### Calculated elastic constant C44, elastic constant C13 and Debye temperature for crystals that contain potassium

For 10 crystals that contain potassium we calculated the elastic constant C44, elastic constant C13 and Debye temperature with MACE-MPA-0, using MACE 0.3.16, and the results are collected in the table below.

\begin{tabular}{lrrrr}
\hline
crystal & structure & C44 (GPa) & C13 (GPa) & elastic Debye temperature (K) \\
\hline
K2PdF4 & I4/mmm & 14.46 & 26.35 & 270 \\
KLaSn2O6 & P4/mmm & 72.86 & 90.98 & 504 \\
KLaHf2Se6 & P4/mmm & 15.16 & 34.11 & 219 \\
KInS2 & I4/mcm & 9.18 & 4.22 & 224 \\
K2TaBiO6 & P4/mmm & 60.26 & 29.42 & 474 \\
KLaHfO4 & P4/nmm & 29.92 & 57.94 & 330 \\
K5Sr2P3 & Fmmm & 12.18 & 11.04 & 243 \\
KTlI2 & P4/mmm & 4.15 & 6.26 & 110 \\
KBa2Ta3O9 & P-3m1 & 97.52 & 119.43 & 449 \\
KYNb2O6 & P4/mmm & 40.96 & 101.79 & 498 \\
\hline
\end{tabular}

As a rule, though not in every case, the crystals with a higher elastic constant C44 are also those with a higher Debye temperature. A counterexample is KLaHf2Se6, whose elastic constant C44 (15.16 GPa) is higher than that of K5Sr2P3 (12.18 GPa) but whose Debye temperature (219 K) is lower than the value for K5Sr2P3 (243 K). The Debye temperature is highest for KLaSn2O6 (504 K) and lowest for KTlI2 (110 K).